Here are 13 crystals of four elements. The columns show minimum direct gaps. These are calculated values. The method is PBE, and the program is CP2K. The crystal structures were relaxed beforehand with PBEsol. The atomic mass column needs no calculation. The formula fixes it.

```
crystal     structure  minimum direct gap (eV)  mean atomic mass (u)
Sr3HfSnO7        I4mm                    3.458                  56.0
Li2ZrTeO6          R3                    3.212                  32.9
LaAl2BiO6      P4/nbm                    3.104                  49.8
ZrHfSn2O8        P422                    3.045                  52.9
NaLi2CuO2        I4mm                    2.937                  22.1
Ba2ZrTiO6        Pmm2                    2.741                  51.0
BaHfGa2O6       I-42m                    2.703                  55.1
Ba2TaBiO6       Fm-3m                    2.626                  76.1
Y2AlGaN4         P3m1                    1.944                  41.3
Ca2NbBiO6        Pmm2                    1.897                  47.8
TaNb2VO10        Amm2                    1.890                  41.3
K2NbVO6            Pm                    1.819                  31.8
TaBiSb2O10       Amm2                    1.095                  56.7
```

Sr3HfSnO7 has the largest minimum direct gap in the table, at 3.458 eV. TaBiSb2O10 has the smallest, at 1.095 eV. In this set, the minimum direct gap does not follow the mean atomic mass in any clear way. The mean atomic mass of Sr3HfSnO7 is 56.0 u. The mean atomic mass of TaBiSb2O10 is 56.7 u, nearly the same. The minimum direct gap is 3.458 eV for Sr3HfSnO7 and 1.095 eV for TaBiSb2O10. The mean minimum direct gap is 1.869 eV for the 3 crystals that contain niobium. It is 2.687 eV for the remaining ones. A calculated result says nothing about synthesis. Some of these crystals have only been predicted.